For 12 crystals that contain magnesium, we compute the volume per atom, effective electron mass and entropy at 298 K with PBEsol, using VASP 6.6.1, and collect the results in the table below.

```
crystal,structure,volume per atom (Å³),electron mass (mₑ),entropy at 298 K (J/(K·mol of atoms))
Mg2TiSnO6,R3,10.8,0.79,16.12
MgZnO2,R3m,11.9,0.24,18.43
MgZnF4,I4_1md,11.3,0.49,22.06
MgS,zinc blende,22.5,0.25,25.80
CaMg3S4,Pm-3m,18.8,0.34,27.27
MgCdS2,R3m,23.6,0.19,30.76
Mg4TeSe3,Cm,27.8,0.19,35.03
Mg4Te3Se,P-43m,31.4,0.19,37.45
Mg4Te3Se,Cm,31.4,0.20,37.90
MgPb2S3,P-3m1,22.9,0.27,38.76
K3NaMg4Sb4,I4mm,30.4,0.15,39.32
MgCd2Te2Se,P3m1,31.6,0.09,43.16
```

The entropy at 298 K ranges from 16.12 J/(K·mol of atoms) for Mg2TiSnO6 up to 43.16 J/(K·mol of atoms) for MgCd2Te2Se. As a rule, the table shows a larger volume per atom for crystals whose entropy at 298 K is higher. Compared with Mg4TeSe3, MgPb2S3 goes against the trend. It has a higher entropy at 298 K, 38.76 J/(K·mol of atoms) instead of 35.03 J/(K·mol of atoms), and still its volume per atom of 22.9 Å³ is smaller than the 27.8 Å³ of Mg4TeSe3. The 4 crystals that contain tellurium have a mean entropy at 298 K of 38.38 J/(K·mol of atoms), while the others average 27.32 J/(K·mol of atoms).